# A table of change in volume per atom and density of states near the Fermi level for point defects in crystals that contain copper

For 13 point defects in crystals that contain copper, the change in volume per atom and density of states near the Fermi level were calculated with r2SCAN in VASP 6.6.1, and the table gathers the results.

```json
[
  {"crystal": "MgAl2Cu", "crystal structure": "Cmcm", "defect": "25% Li", "change in volume (%)": 1.935, "DOS within 0.4 eV of the Fermi level (states/eV per atom)": 0.26},
  {"crystal": "CaCuP", "crystal structure": "P6_3/mmc", "defect": "25% Cd", "change in volume (%)": 7.183, "DOS within 0.4 eV of the Fermi level (states/eV per atom)": 0.20},
  {"crystal": "Co2CuS4", "crystal structure": "spinel", "defect": "25% Si", "change in volume (%)": 2.006, "DOS within 0.4 eV of the Fermi level (states/eV per atom)": 0.41},
  {"crystal": "Co2Cu", "crystal structure": "P2/m", "defect": "25% Pd", "change in volume (%)": 3.242, "DOS within 0.4 eV of the Fermi level (states/eV per atom)": 0.82},
  {"crystal": "Cu3AsS4", "crystal structure": "P-43m", "defect": "Ag-doped, cell of 32 atoms", "change in volume (%)": 1.928, "DOS within 0.4 eV of the Fermi level (states/eV per atom)": 0.35},
  {"crystal": "ZnCuO2", "crystal structure": "R3m", "defect": "25% In", "change in volume (%)": 4.883, "DOS within 0.4 eV of the Fermi level (states/eV per atom)": 0.46},
  {"crystal": "Cu3Ag", "crystal structure": "C2/m", "defect": "8.33% Pd", "change in volume (%)": 1.940, "DOS within 0.4 eV of the Fermi level (states/eV per atom)": 0.28},
  {"crystal": "Cu", "crystal structure": "fcc", "defect": "6.25% V", "change in volume (%)": 2.365, "DOS within 0.4 eV of the Fermi level (states/eV per atom)": 0.37},
  {"crystal": "BaCuO2", "crystal structure": "Cmcm", "defect": "6.25% N", "change in volume (%)": 0.535, "DOS within 0.4 eV of the Fermi level (states/eV per atom)": 0.27},
  {"crystal": "CoCuSn2", "crystal structure": "P-3m1", "defect": "25% Zn", "change in volume (%)": 2.954, "DOS within 0.4 eV of the Fermi level (states/eV per atom)": 0.52},
  {"crystal": "NiCu9", "crystal structure": "P-6m2", "defect": "3.7% Ag", "change in volume (%)": 1.888, "DOS within 0.4 eV of the Fermi level (states/eV per atom)": 0.41},
  {"crystal": "TiAl2NiCu4", "crystal structure": "Pmmm", "defect": "12.5% Ge, +1% biaxial strain in the (010) plane", "change in volume (%)": 0.334, "DOS within 0.4 eV of the Fermi level (states/eV per atom)": 0.54},
  {"crystal": "LaCu2Sn2", "crystal structure": "P4/nmm", "defect": "25% Sb", "change in volume (%)": 0.058, "DOS within 0.4 eV of the Fermi level (states/eV per atom)": 0.28}
]
```

Set against each other, the densities of states near the Fermi level and changes in volume per atom of these crystals scatter without a clear pattern. Among the 3 crystals that contain cobalt, the mean density of states near the Fermi level is 0.58 states/eV per atom, compared with 0.34 states/eV per atom among the others. The highest density of states near the Fermi level in the table belongs to Co2Cu with 25% Pd, at 0.82 states/eV per atom, and the lowest density of states near the Fermi level to CaCuP with 25% Cd, at 0.20 states/eV per atom.